Calculated surface energy, mean nearest-neighbour distance and work function for films that contain tantalum

I ran PBEsol calculations in GPAW on 17 films that contain tantalum to get their surface energy, mean nearest-neighbour distance and work function. The table gives the results.

```
crystal         crystal structure    film  surface energy (J/m²)  mean nearest-neighbour distance (Å)  work function (eV)
TaB(001)                     Cmcm   6.3 Å                    3.8                                 2.05                 3.8
TaNbN(11-20)                 P3m1   6.2 Å                    3.0                                 2.08                 3.7
TaMoN2(10-10)               P-3m1   9.9 Å                    2.3                                 2.13                 4.3
TiTaC2(11-20)                R-3m   4.6 Å                    4.0                                 2.13                 4.1
TaNb2CN2(110)                I4mm   8.8 Å                    1.5                                 2.14                 3.4
ZrTa2C3(001)               I4/mmm  20.3 Å                    1.9                                 2.20                 3.7
Hf2TaC3(001)               I4/mmm  13.6 Å                    1.9                                 2.21                 3.4
TaNbP2(100)                  Imm2   8.3 Å                    3.1                                 2.46                 4.7
ZrTaSi4(110)                 F222   4.3 Å                    2.0                                 2.53                 3.9
TaAs2(001)                   C2/m   6.7 Å                    2.1                                 2.55                 5.0
Ta3Si5Ge(001)                  C2  19.8 Å                    2.6                                 2.57                 4.3
Ta3Si2Ge4(001)                 C2  13.4 Å                    2.3                                 2.59                 4.4
TaAlGa2(100)                I-4m2   5.7 Å                    2.0                                 2.69                 4.6
TiTaAl4(010)                 Amm2   5.8 Å                    2.0                                 2.74                 4.4
Ta2AlGa(110)                 Pmmm   9.3 Å                    1.9                                 2.76                 4.8
TaNb(010)                    Cmmm  13.9 Å                    2.4                                 2.78                 4.7
HfTa3(010)                   Cmmm   7.1 Å                    2.3                                 2.82                 4.6
```

As a rule, a larger work function goes with a larger mean nearest-neighbour distance in this table. Compare TaAs2(001) with HfTa3(010): the first has the larger work function (5.0 eV against 4.6 eV) and still the smaller mean nearest-neighbour distance (2.55 Å against 2.82 Å). Mean work function: 3.6 eV over the 4 crystals that contain carbon, 4.4 eV over the rest.